For 9 crystals of three elements, densities of states near the Fermi level were computed using r2SCAN in VASP 6.6.1, and the results are collected below. The crystal structures were relaxed beforehand with PBE. No calculation lies behind the mean atomic mass. It is fixed by the composition in the formula.

```
crystal   structure  mean atomic mass (u)  DOS within 0.2 eV of the Fermi level (states/eV per atom)
GePb8C         Imm2                174.22                                                       0.38
Ti3WSi4          Pm                 54.97                                                       0.54
MgGa2Sb2       R-3m                 81.45                                                       0.12
MgCuP         P-62m                 39.61                                                       0.01
Ta2Nb3C5       Amm2                 70.07                                                       0.79
ZrAg3B2      P6/mmm                 72.74                                                       0.34
CoPtSi4      P4/mmm                 61.06                                                       0.20
AlMo6Si        Pm-3                 78.85                                                       0.49
HfTa2C3       P-3m1                 96.07                                                       0.26
```

At 0.79 states/eV per atom, the density of states near the Fermi level of Ta2Nb3C5 is the highest in the set, while MgCuP sits at the bottom with 0.01 states/eV per atom. No clear relation between density of states near the Fermi level and mean atomic mass shows up in this table.